For 19 crystals that contain phosphorus, the longitudinal speed of sound and elastic constant C12 were computed at the PET-OMAD-S level with UPET 0.3.1. The values are given in the table. The mean atomic mass was not a result of the calculations but followed from the chemical formula.

\begin{tabular}{lrrr}
\hline
crystal & longitudinal speed of sound (km/s) & C12 (GPa) & mean atomic mass (u) \\
\hline
AlPO4 (I-4) & 4.8 & -26 & 20.3 \\
Na2LiInP2 (P-4m2) & 4.8 & 11 & 38.3 \\
GaAlP2 (P-4m2) & 6.5 & 33 & 39.7 \\
InP (rock salt) & 4.7 & 35 & 72.9 \\
Al5AsP4 (I-4m2) & 7.1 & 35 & 33.4 \\
In3As2P (P3m1) & 4.1 & 38 & 87.5 \\
In5As2P3 (R3m) & 4.4 & 42 & 81.7 \\
In4BiP3 (P-43m) & 3.9 & 44 & 95.1 \\
Ga6SbAs2P3 (P3m1) & 4.8 & 47 & 65.2 \\
AlGa2In2P5 (R3m) & 5.4 & 48 & 55.1 \\
Ga3InAsP3 (P3m1) & 5.1 & 50 & 61.5 \\
Al2B6AsP7 (P3m1) & 8.4 & 56 & 25.7 \\
Al5InP6 (P31m) & 6.8 & 58 & 36.3 \\
Ag3PS4 (I-42m) & 4.2 & 58 & 60.4 \\
Ga5As2P2N (R3m) & 5.2 & 59 & 57.4 \\
Si2BP (I-42d) & 9.2 & 77 & 24.5 \\
SrRu2P2 (I4/mmm) & 5.0 & 89 & 70.3 \\
Ga4PN3 (P-43m) & 6.7 & 106 & 44.0 \\
NbVPC (R3m) & 7.3 & 122 & 46.7 \\
\hline
\end{tabular}

The highest longitudinal speed of sound in the table was found for Si2BP, at 9.2 km/s, and the lowest for In4BiP3, at 3.9 km/s. Crystals with a higher longitudinal speed of sound mostly showed a lower mean atomic mass. The comparison of NbVPC with AlPO4 ran counter to this: a longitudinal speed of sound of 7.3 km/s against 4.8 km/s came with a mean atomic mass of 46.7 u against 20.3 u, so the mean atomic mass of NbVPC was higher. A mean longitudinal speed of sound of 4.9 km/s was found for the 8 crystals that contain indium, and one of 6.3 km/s for the rest.